Effective hole mass, band gap and effective electron mass of crystals that contain calcium

For 11 crystals that contain calcium I have put together the effective hole mass, band gap and effective electron mass below. None of these numbers are measured. They come from r2SCAN+rVV10 calculations run in VASP. For the crystal structures, a relaxation with another method, r2SCAN, was done first.

\begin{tabular}{lrrr}
\hline
crystal & hole mass (mₑ) & band gap (eV) & electron mass (mₑ) \\
\hline
CaTiN2 (P3m1) & 0.7 & 1.883 & 2.23 \\
SrCaZr2O6 (I-42m) & 1.1 & 4.309 & 0.88 \\
SrCaHf2O6 (I-42m) & 1.1 & 4.793 & 0.79 \\
CaZrO3 (P4mm) & 1.6 & 3.987 & 0.68 \\
CaInBr3 (Pnma) & 1.1 & 2.788 & 0.64 \\
Ca3SeS2 (P-6m2) & 0.7 & 2.280 & 0.60 \\
K2CaSiO4 (I-42m) & 2.7 & 3.859 & 0.50 \\
CaY2Se4 (spinel) & 0.7 & 2.562 & 0.50 \\
Na2CaSiO4 (I-42m) & 4.0 & 4.494 & 0.47 \\
CaY4CdSe8 (F-43m) & 0.6 & 1.727 & 0.31 \\
Ca2SnPbO6 (Fm-3m) & 1.1 & 0.832 & 0.16 \\
\hline
\end{tabular}

The band gap is largest for SrCaHf2O6 (4.793 eV) and smallest for Ca2SnPbO6 (0.832 eV). On the whole, the effective hole mass goes up with the band gap: where the band gap is larger, the effective hole mass is mostly larger too. An example that does not fit is SrCaHf2O6, whose band gap of 4.793 eV is larger than the 3.859 eV of K2CaSiO4, while its effective hole mass, at 1.1 mₑ, is smaller than the 2.7 mₑ of K2CaSiO4. Another pair that does not fit is CaY2Se4 and Ca2SnPbO6. Although CaY2Se4 has the larger band gap, at 2.562 eV versus 0.832 eV, its effective hole mass is smaller: 0.7 mₑ against 1.1 mₑ for Ca2SnPbO6. Averaged over the 6 crystals that contain oxygen, the band gap is 3.712 eV. For the remaining crystals the mean is 2.248 eV.